# Volume per atom, minimum optical phonon frequency and density of crystals of space group R3m that contain sulfur

Below are 18 crystals of space group R3m that contain sulfur. For each, the table gives volume per atom, minimum optical phonon frequency and density, calculated with PBEsol in VASP.

| crystal | volume per atom (Å³) | min. optical phonon at Γ (cm⁻¹) | density (g/cm³) |
|---|---|---|---|
| AlAgS2 | 18.0 | 12.52 | 4.6 |
| Zn3Cd2TeS4 | 22.9 | 20.69 | 4.9 |
| Sc2CS | 19.4 | 25.63 | 2.9 |
| Sn2Pb3Se3S2 | 26.4 | 26.41 | 7.3 |
| InCdSbS | 29.8 | 35.09 | 5.3 |
| Zn4CdSe2S3 | 21.6 | 35.89 | 4.8 |
| AuSbSeS | 28.1 | 37.38 | 6.4 |
| MgZn2CdS4 | 21.4 | 41.24 | 3.8 |
| Zn3HgSeS3 | 21.4 | 41.61 | 5.5 |
| Zn5SeS4 | 19.9 | 42.33 | 4.5 |
| AlTlSeS | 21.8 | 44.46 | 6.5 |
| InTlSeS | 24.8 | 44.58 | 7.2 |
| CuSiBiS | 22.5 | 44.97 | 6.1 |
| GaTlSeS | 22.2 | 45.74 | 7.2 |
| ScInS2 | 21.6 | 47.41 | 4.3 |
| Cu2SeS | 18.2 | 57.42 | 5.4 |
| CdPbTeS | 26.2 | 64.04 | 7.6 |
| CuSiPS | 17.5 | 86.62 | 3.7 |

Knowing the density of a crystal here does not help predict its minimum optical phonon frequency.